Effective electron mass and band gap of crystals that contain aluminium

We calculated the effective electron mass and band gap of 16 crystals that contain aluminium. The method was PBEsol, and the runs were done in GPAW 26.7.0. The mean atomic mass is not a calculated result. It follows directly from the formula.

| crystal | mean atomic mass (u) | electron mass (mₑ) | band gap (eV) |
|---|---|---|---|
| LuTa2AlO8 (Immm) | 58 | 0.951 | 2.467 |
| Y3AlO6 (R3) | 39 | 0.537 | 4.587 |
| AlGaCu2O4 (C2/m) | 36 | 0.511 | 1.308 |
| TaAlN2O (C2/m) | 50 | 0.475 | 1.225 |
| YScAl2N4 (Fmmm) | 30 | 0.366 | 0.665 |
| Al6SbAs5 (P3m1) | 55 | 0.317 | 0.508 |
| Al4BAs5 (Imm2) | 49 | 0.313 | 0.753 |
| ScAlBi2O6 (P-6m2) | 59 | 0.292 | 1.108 |
| Al5InN6 (Cm) | 28 | 0.285 | 2.460 |
| LaAl2BiO6 (Fm-3m) | 50 | 0.245 | 2.148 |
| ScAlSb2O6 (C2/m) | 41 | 0.229 | 1.537 |
| AlGaIn2O6 (R3) | 42 | 0.214 | 1.962 |
| AlCdNO (Pmc2_1) | 42 | 0.207 | 0.758 |
| SrLiAl3P4 (P-43m) | 33 | 0.188 | 1.353 |
| Al2HgS4 (spinel) | 55 | 0.133 | 1.397 |
| Al3Ga4InAs8 (R3m) | 67 | 0.045 | 0.529 |

Now compare the effective electron mass with the band gap. In this table there is no clear relation between them. Group the crystals. The 3 that contain indium have a mean effective electron mass of 0.181 mₑ. The remaining ones have a mean of 0.366 mₑ. In the table, LuTa2AlO8 has the largest effective electron mass. That value is 0.951 mₑ. At the other end sits Al3Ga4InAs8, with 0.045 mₑ.